We run PBE+D3(BJ) calculations in GPAW 26.7.0 on 7 sheets that contain zinc and collect their layer spacing, minimum direct gap and electron affinity in the table below.

\begin{tabular}{lrrrr}
\hline
crystal & form & layer spacing (Å) & minimum direct gap (eV) & electron affinity (eV) \\
\hline
ZnCl2 & 3 layers & 5.430 & 3.98 & 3.7 \\
MgZnBr4 & 2 layers & 6.274 & 3.55 & 3.6 \\
ZnPbSe2 & 2 layers & 7.942 & 1.13 & 4.7 \\
ZnPS3 & 3 layers & 6.397 & 2.37 & 3.9 \\
ZnGeBr6 & 2 layers & 6.187 & 1.41 & 5.5 \\
ZnPTe3 & 2 layers & 6.980 & 0.37 & 4.4 \\
ZnCdP2S6 & 2 layers & 6.470 & 2.43 & 4.1 \\
\hline
\end{tabular}

The table shows a clear tendency. Crystals whose layer spacing is larger mostly have a minimum direct gap that is smaller. Not every pair follows it. ZnCdP2S6 has a layer spacing of 6.470 Å and ZnGeBr6 one of 6.187 Å, but the minimum direct gap of ZnCdP2S6 is 2.43 eV, which is larger than the 1.41 eV of ZnGeBr6. If we scan the layer spacing column, ZnPbSe2 comes out on top and ZnCl2 ends up at the bottom. The layer spacing doesn't separate MgZnBr4 from ZnGeBr6 (6.274 Å against 6.187 Å), but the minimum direct gap does: 3.55 eV against 1.41 eV.